### Calculated formation energy and net spin moment per atom for crystals that contain carbon

Using VASP 6.6.1 and PBE+U, we determined the formation energy and net spin moment per atom of 7 crystals that contain carbon. The table summarizes these results.

```
crystal     structure  formation energy (eV/atom)  net moment per atom (μB)
Eu2NbC2      P4_2/mnm                       0.052                      2.98
Fe4B3C3O15         R3                      -2.028                      0.04
Eu7Tl3C2         Cmmm                       0.009                      4.25
NiCO3            R-3c                      -1.667                      0.00
Na2NiC2O6         R-3                      -1.893                      0.00
SrNiC2O6         R-3m                      -2.115                      0.00
Gd5Si3C      P6_3/mcm                      -0.528                      4.04
```

In general, a higher formation energy went together with a larger net spin moment per atom, although not in every case. The tendency did not hold for NiCO3 compared with Fe4B3C3O15: with a higher formation energy (-1.667 eV/atom against -2.028 eV/atom), NiCO3 had a smaller net spin moment per atom, 0.00 μB against 0.04 μB. Of the crystals listed, Eu2NbC2 had the highest formation energy (0.052 eV/atom) and SrNiC2O6 the lowest (-2.115 eV/atom).